We report the calculated work function and density of states near the Fermi level of 10 films with (010) faces. All values come from PBEsol runs in SIESTA 5.4.2. Prior relaxation of the structures used LDA.

```
crystal	crystal structure	film	work function (eV)	DOS within 0.2 eV of the Fermi level (states/eV per atom)
LiMg2Sn(010)	Cm	5.0 Å	3.1	0.5
CaHfPt2(010)	Amm2	8.5 Å	3.1	0.6
TaVF(010)	Cm	4.6 Å	3.3	0.5
ScCoSi(010)	Pnma	5.9 Å	3.9	0.9
ZrTiSi4(010)	Pmmn	7.2 Å	4.3	0.4
TiMo(010)	Cmmm	9.2 Å	4.3	1.0
InSb(010)	Pmmn	8.8 Å	4.4	0.4
Fe3CoNiPd(010)	Amm2	7.1 Å	4.5	1.0
PdPTe(010)	Cm	7.3 Å	4.6	0.3
NiMo2B2(010)	Immm	9.0 Å	5.1	0.5
```

The data give no clear link between the density of states near the Fermi level and the work function.